### Calculated volume per atom and density for crystals of space group P2_13

We calculated the volume per atom and density of 8 crystals of space group P2_13 with WC, using SIESTA, and the results are collected in the table. The mean atomic mass is not a calculated result. It follows directly from the formula.

```
crystal  volume per atom (Å³)  mean atomic mass (u)  density (g/cm³)
FeSi                     10.8                  42.0             6.47
CoSi                     10.7                  43.5             6.77
FeGe                     12.4                  64.2             8.59
CoGe                     12.1                  65.8             9.04
RuTeSe                   20.2                 102.5             8.44
PtSi                     14.9                 111.6            12.45
FePb                     19.0                 131.5            11.52
HfSn                     22.2                 148.6            11.12
```

On the whole, crystals with a larger volume per atom also have a higher mean atomic mass, though the pattern is not without exceptions. FeSi does not fit this tendency: its volume per atom is larger than that of CoSi (10.8 Å³ against 10.7 Å³), yet its mean atomic mass is lower (42.0 u against 43.5 u). The volume per atom spans from 10.7 Å³ for CoSi up to 22.2 Å³ for HfSn.